The table lists maximum atomic spin moment, change in volume per atom and distance to the site's neighbours for 8 point defects in crystals that contain selenium, calculated with r2SCAN in the unnamed code.

```
crystal     crystal structure                      defect  max. spin moment of an atom (μB)  change in volume (%)  mean distance to neighbours (Å)
Cu2ZnSnSe4                I-4  Ni-doped, cell of 40 atoms                              1.26                 −2.17                           2.3549
InCuSe2                 I-42d                      25% Fe                              2.90                  1.12                           2.4403
Ga2HgSe4                  I-4                       5% Bi                              0.19                  1.83                           2.7391
MgSe                 wurtzite  Ge-doped, cell of 48 atoms                              0.71                  0.67                           2.6889
Ge2Se3S                    C2                    8.33% As                              0.34                 −0.90                           2.4380
GaCuSe2                 I-42d   W-doped, cell of 32 atoms                              0.66                  0.51                           2.4329
ZnCd6Se3S4                R3m  Sb-doped, cell of 42 atoms                              0.30                  1.59                           2.7638
Ag3SeNO3                  R3c  Br-doped, cell of 32 atoms                              0.21                 −1.44                           1.8987
```

Sb-doped ZnCd6Se3S4 has the largest distance to the site's neighbours, at 2.7638 Å. Br-doped Ag3SeNO3 has the smallest, at 1.8987 Å. Where the distance to the site's neighbours is larger, the change in volume per atom is usually larger too.

The tendency does not hold for Ni-doped Cu2ZnSnSe4 compared with Br-doped Ag3SeNO3. With distance to the site's neighbours values of 2.3549 Å and 1.8987 Å, their changes in volume per atom are −2.17 % and −1.44 %, so the change in volume per atom of Ni-doped Cu2ZnSnSe4 is smaller. Similar distance to the site's neighbours does not imply similar change in volume per atom: InCuSe2 with 25% Fe (2.4403 Å, 1.12 %) and Ge2Se3S with 8.33% As (2.4380 Å, −0.90 %) are an example.